This table collects calculated values of minimum direct gap and electron affinity for 9 films that contain chlorine. The calculations used LDA as implemented in Quantum ESPRESSO. The calculations start from structures relaxed with another method, PBEsol.

```
crystal        crystal structure                     film  minimum direct gap (eV)  electron affinity (eV)
Cd2PCl(11-20)                R3m                    8.6 Å                     0.92                   4.668
CuCl(110)            zinc blende                    7.5 Å                     1.40                   4.169
AgCl(001)                      –  11 Å, Ag at the surface                     2.07                   4.902
Ba2ICl3(001)                   –    9 Å, I at the surface                     4.13                   2.512
CsCl(110)              rock salt                    4.9 Å                     4.44                   1.481
Li5BrCl4(010)               Immm                    5.1 Å                     4.77                   1.742
Ba2Cl3F(001)                   –    9 Å, F at the surface                     4.82                   1.547
Ba2BrCl3(001)                  –   9 Å, Br at the surface                     4.95                   2.117
BaCl2(001)                     –   9 Å, Cl at the surface                     5.16                   1.919
```

At 4.902 eV, the electron affinity of AgCl(001) is the largest in the table. At the other end stands CsCl(110), with 1.481 eV. The electron affinity and the minimum direct gap broadly run in opposite directions. One exception is Ba2BrCl3(001). Its electron affinity of 2.117 eV exceeds the 1.481 eV of CsCl(110), but its minimum direct gap (4.95 eV) is larger than that of CsCl(110) (4.44 eV). The comparison of BaCl2(001) and Ba2Cl3F(001) likewise runs against the tendency. BaCl2(001) has an electron affinity of 1.919 eV, which is larger than the 1.547 eV of Ba2Cl3F(001). Its minimum direct gap of 5.16 eV is nevertheless larger than the 4.82 eV of Ba2Cl3F(001). Of the crystals in the table, 4 contain barium. Their electron affinity averages 2.024 eV, against 3.392 eV for the others.